Calculated defect formation energy and maximum gap near the Fermi level of point defects in crystals that contain bromine

Runs with PBEsol in VASP give the defect formation energy and maximum gap near the Fermi level of 7 point defects in crystals that contain bromine shown below.

```
crystal       crystal structure                                                                  defect  defect formation energy (eV)  max. gap near the Fermi level (eV)
Ca2BrN                     R-3m  N vacancy, +2.25% biaxial strain in the (0001) plane, cell of 27 atoms                         3.560                                 0.9
BaBrF                    P4/nmm                                       Br interstitial, cell of 25 atoms                         2.237                                 3.0
Li5BrCl4                 I4/mmm                       Br-on-Cl antisite (site 1 of 2), cell of 50 atoms                         0.427                                 5.7
K2BrCl                   P4/mmm                                     Cl-on-Br antisite, cell of 32 atoms                        -0.283                                 4.4
Cs3Rb2I3Br2              I4/mmm              Br-on-I antisite (next to 2 Cs and 4 Rb), cell of 30 atoms                        -0.375                                 3.7
CsCaI2Br                   Pmmm                                      Br-on-I antisite, cell of 30 atoms                        -0.464                                 3.6
CsKAg4IBrCl4                 Pm                                       Li interstitial, cell of 25 atoms                        -0.972                                 1.4
```

Of all entries, the N vacancy in Ca2BrN shows the smallest maximum gap near the Fermi level, 0.9 eV, and the Br-on-Cl antisite in Li5BrCl4 the largest maximum gap near the Fermi level, 5.7 eV. The maximum gap near the Fermi level and the defect formation energy show no clear relation here.